### Calculated volume per atom and density of crystals that contain tin

Ran 8 crystals that contain tin in tblite 0.8.0 with GFN1-xTB. The table lists the resulting volume per atom and density. Mean atomic mass is not a calculated result. It follows from the formula.

```
crystal           mean atomic mass (u)  volume per atom (Å³)  density (g/cm³)
Ga4SnO8 (C2/m)                      40                11.528             5.82
Si3SnC4 (P3m1)                      31                11.752             4.43
Si5Ge6Sn (Cm)                       58                23.788             4.04
Si5Ge3Sn2 (Imm2)                    60                24.467             4.04
Si2Ge5Sn (R3m)                      67                24.634             4.53
SiGe4Sn3 (Fmm2)                     84                26.191             5.35
Si9Sn7 (R3m)                        68                26.479             4.25
Ge5Sn2Pb (R3m)                     101                28.331             5.92
```

- Crystals with a larger volume per atom mostly have a higher mean atomic mass too. Not without exceptions.
- Si3SnC4 and Ga4SnO8 go against this. Volume per atom: 11.752 Å³ for Si3SnC4, 11.528 Å³ for Ga4SnO8. Mean atomic mass: 31 u for Si3SnC4, 40 u for Ga4SnO8. So Si3SnC4 has the larger volume per atom but the lower mean atomic mass.
- Largest value of volume per atom is for Ge5Sn2Pb (28.331 Å³). Smallest is for Ga4SnO8 (11.528 Å³).
- The 5 crystals that contain germanium average 25.482 Å³ in volume per atom. The others average 16.586 Å³.